# Calculated elastic constant C13 and Debye temperature across crystals that contain calcium

The table below lists the elastic constant C13 and Debye temperature of 9 crystals that contain calcium, all calculated with LDA in the unnamed plane-wave code.

| crystal | C13 (GPa) | elastic Debye temperature (K) |
|---|---|---|
| CaCoNiSn2 (I-4m2) | 83.2 | 207.8 |
| CaZnO2 (P3m1) | 94.1 | 330.9 |
| CaMoO4 (I4_1/a) | 55.9 | 420.1 |
| CaBiAsO6 (P312) | 61.3 | 424.4 |
| CaSn2PbO6 (P4/mmm) | 97.0 | 492.3 |
| CaCoNiSi2 (I-4m2) | 99.8 | 497.1 |
| SrCaSn2O6 (P4/mmm) | 89.0 | 559.4 |
| CaTi2PbO6 (P4/mmm) | 121.2 | 609.9 |
| Ca2TiRuO6 (P4/mmm) | 118.2 | 658.1 |

In most cases, the crystals with a higher elastic constant C13 also show a higher Debye temperature. Exceptions exist. For CaCoNiSn2, the elastic constant C13 is 83.2 GPa and the Debye temperature 207.8 K, for CaMoO4 they are 55.9 GPa and 420.1 K, so the elastic constant C13 of CaCoNiSn2 is higher while its Debye temperature is lower. The highest elastic constant C13 in the table belongs to CaTi2PbO6 (121.2 GPa). The lowest elastic constant C13 belongs to CaMoO4 (55.9 GPa).